# Lattice parameter a and density of crystals of space group R-3m that contain fluorine

I calculated the lattice parameter a and density of 6 crystals of space group R-3m that contain fluorine with optB88-vdW, using CP2K, and the values are collected in the table below.

| crystal | a (Å) | density (g/cm³) |
|---|---|---|
| ZrF | 3.28 | 5.5 |
| Y2CF | 3.58 | 5.3 |
| NaHF2 | 3.48 | 2.1 |
| La2CF | 3.82 | 6.4 |
| LaYCF | 3.65 | 6.0 |
| NaHgF2 | 3.30 | 6.5 |

I looked for a trend between lattice parameter a and density, but the values look scattered.